Bulk modulus, elastic constant C33, longitudinal speed of sound and elastic constant C44 for a set of crystals that contain strontium

The table lists bulk modulus, elastic constant C33, longitudinal speed of sound and elastic constant C44 for 11 crystals that contain strontium, calculated with PET-OMAD-S in UPET.

```
crystal,structure,bulk modulus (GPa),C33 (GPa),longitudinal speed of sound (km/s),C44 (GPa)
Sr2InTlCd4,R-3m,36.24,57.10,2.52,7.9
SrHg2As2,P-3m1,49.33,65.52,2.97,10.2
SrWSe4,I4_1/a,32.46,40.00,2.81,11.9
Sr2Zn4InTl,R-3m,40.91,63.80,2.96,15.2
SrHfSb2Te2,P4mm,49.48,56.29,3.27,23.1
SrIn2,P6/mmm,27.82,21.51,2.85,27.0
SrZn2Cu3,P6/mmm,78.34,148.93,4.21,38.2
SrZn3Cu2,P6/mmm,75.03,139.86,4.23,43.4
SrAs2O6,P-31m,113.62,135.01,6.27,43.8
SrFe2P2,I4/mmm,89.91,86.73,5.51,56.1
SrGa2Ir3,P6/mmm,163.67,294.35,4.57,82.9
```

Of all entries, SrGa2Ir3 shows the highest elastic constant C44 (82.9 GPa) and Sr2InTlCd4 the lowest (7.9 GPa). Elastic constant C44 and longitudinal speed of sound tend to move together here. Crystals with a higher elastic constant C44 mostly show a higher longitudinal speed of sound. The tendency does not hold for SrIn2 compared with SrHg2As2. With elastic constant C44 values of 27.0 GPa and 10.2 GPa, their longitudinal speeds of sound are 2.85 km/s and 2.97 km/s, so the longitudinal speed of sound of SrIn2 is lower. Likewise, SrGa2Ir3 has a higher elastic constant C44 than SrAs2O6 (82.9 GPa against 43.8 GPa) and yet a longitudinal speed of sound that is lower (4.57 km/s against 6.27 km/s).